## Table of distance to the site's neighbours, change in volume per atom and maximum atomic spin moment for point defects in crystals that contain iron

Each row gives one of 11 point defects in crystals that contain iron, with the distance to the site's neighbours, change in volume per atom and maximum atomic spin moment calculated with r2SCAN in the unnamed plane-wave code.

```
crystal   crystal structure                      defect  mean distance to neighbours (Å)  change in volume (%)  max. spin moment of an atom (μB)
CrFeO3                  R-3  Cd-doped, cell of 40 atoms                           2.1155                 1.600                             3.778
AlFeCo2             Heusler  Mn-doped, cell of 32 atoms                           2.5230                 1.499                             3.349
FeNi3            Cu3Au type  Na-doped, cell of 32 atoms                           2.5709                 1.924                             3.216
FeCo2Si             Heusler  Sb-doped, cell of 32 atoms                           2.5245                 2.977                             3.170
FeCo2Ge             Heusler                      25% Ni                           2.4575                -0.663                             3.129
FeCo4Ni4             I4/mmm  Pd-doped, cell of 27 atoms                           2.5310                 1.845                             3.039
FeCoNi                 P3m1  Pt-doped, cell of 27 atoms                           2.5566                 1.541                             2.914
Fe                      fcc                    12.5% Co                           2.5647                -1.671                             2.907
ThFe3                  R-3m                    11.1% Hf                           3.0637                -1.639                             2.757
GaFe3            Cu3Au type  Sn-doped, cell of 32 atoms                           2.6465                 1.862                             2.603
FeGe2                I4/mcm  Mn-doped, cell of 24 atoms                           2.5514                 0.692                             2.486
```

Where the maximum atomic spin moment is larger, the distance to the site's neighbours is usually smaller. One exception is Na-doped FeNi3. It has a larger maximum atomic spin moment than Pd-doped FeCo4Ni4, 3.216 μB against 3.039 μB, but a larger distance to the site's neighbours, 2.5709 Å against 2.5310 Å. ThFe3 with 11.1% Hf has the largest distance to the site's neighbours in the table (3.0637 Å). The smallest belongs to Cd-doped CrFeO3 (2.1155 Å).